### Calculated maximum shift of a host atom, outward shift of the neighbours and defect formation energy of palladium vacancies

The table below gives the maximum shift of a host atom, outward shift of the neighbours and defect formation energy of 17 palladium vacancies, which I calculated with PET-OMAD-S in UPET 0.3.1.

```
crystal   crystal structure                                                                 defect  max. shift of a host atom (Å)  mean outward shift of neighbours (Å)  defect formation energy (eV)
PdF3                   R-3c                                           Pd vacancy, cell of 31 atoms                            0.2                                  0.17                          3.30
PdPtW                  Imm2  Pd vacancy, −1.2% biaxial strain in the (001) plane, cell of 26 atoms                            0.1                                 −0.03                          2.30
PdPtSi2              P2_1/m                                           Pd vacancy, cell of 31 atoms                            0.2                                 −0.09                          1.90
LiPd7                 Fm-3m                           Pd vacancy (next to 12 Pd), cell of 31 atoms                            0.0                                 −0.05                          1.81
Pd2Si                 P-62m                             Pd vacancy (4-fold site), cell of 26 atoms                            0.2                                 −0.09                          1.67
CuPd7                 Fm-3m                           Pd vacancy (next to 12 Pd), cell of 31 atoms                            0.0                                 −0.05                          1.49
Pd                   I4/mmm    Pd vacancy, +1% biaxial strain in the (001) plane, cell of 26 atoms                            0.0                                 −0.04                          1.49
NbPd3                I4/mmm                             Pd vacancy (site 1 of 2), cell of 35 atoms                            0.1                                 −0.04                          1.46
Pd5PtSi3               Amm2                             Pd vacancy (site 3 of 3), cell of 26 atoms                            0.1                                  0.00                          1.43
Pd3Sn            Cu3Au type                                           Pd vacancy, cell of 31 atoms                            0.0                                 −0.03                          1.40
CuPd3                I4/mmm                             Pd vacancy (site 2 of 2), cell of 31 atoms                            0.1                                 −0.04                          1.30
LuInPd                P-62m                   Pd vacancy (next to 6 In and 3 Lu), cell of 26 atoms                            0.3                                 −0.09                          1.29
PdSe2                  Pa-3                                           Pd vacancy, cell of 23 atoms                            0.1                                  0.03                          0.88
PdBi              NiAs type                                           Pd vacancy, cell of 31 atoms                            0.1                                 −0.05                          0.83
SrPd2           cubic Laves                                           Pd vacancy, cell of 23 atoms                            0.0                                  0.02                          0.80
PdGe                   Pnma                                           Pd vacancy, cell of 31 atoms                            0.2                                 −0.07                          0.65
Pd3Bi2S2               R-3m                                           Pd vacancy, cell of 27 atoms                            0.5                                 −0.21                          0.27
```

I see no clear relation between outward shift of the neighbours and defect formation energy in this table.